Calculations with optB88-vdW, run in SIESTA, provide the effective hole mass and effective electron mass of the 6 crystals of three elements listed below. All calculations start from geometries that had been relaxed with rev-vdW-DF2. Unlike the other columns, the mean atomic mass is determined by the formula alone and was not calculated.

```
crystal,structure,hole mass (mₑ),mean atomic mass (u),electron mass (mₑ)
Ge4Se3S,Pmc2_1,0.372,69.94,0.250
Sc2Ge2S5,P-3m1,0.494,43.94,0.419
MoTeSe,P-6m2,0.984,100.84,0.673
Al2PN,P-6m2,1.305,24.74,0.165
Sc2Ge2Se5,P-3m1,0.590,70.00,0.280
Mo4Te7Se,P3m1,1.552,113.00,0.848
```

A higher mean atomic mass is usually accompanied by a larger effective electron mass in this table. Not every crystal fits. Ge4Se3S has a higher mean atomic mass than Sc2Ge2S5 (69.94 u against 43.94 u), but a smaller effective electron mass (0.250 mₑ against 0.419 mₑ).

The effective electron mass is largest for Mo4Te7Se, with 0.848 mₑ, and smallest for Al2PN, with 0.165 mₑ. Those 3 crystals in the table that contain germanium average 0.316 mₑ in effective electron mass, while the others average 0.562 mₑ.